The table lists the work function and maximum atomic spin moment of 8 single layers, calculated with LDA in SIESTA.

| crystal | work function (eV) | max. spin moment of an atom (μB) |
|---|---|---|
| MnPTe3 | 4.54 | 1.676 |
| CoC2S2N2 | 4.58 | 0.699 |
| MnPS3 | 4.68 | 1.769 |
| FeI2 | 4.97 | 3.338 |
| Zn3FeBr8 | 5.07 | 3.387 |
| FeBi2Se4 | 5.13 | 3.351 |
| Zn3CoBr8 | 5.79 | 2.325 |
| CuBr2 | 6.34 | 0.257 |

- The maximum atomic spin moment is largest for Zn3FeBr8 (3.387 μB) and smallest for CuBr2 (0.257 μB).
- No clear relation between the maximum atomic spin moment and the work function can be seen in this table.
- Separating the 3 crystals that contain iron from the others gives mean maximum atomic spin moments of 3.359 μB and 1.345 μB, respectively.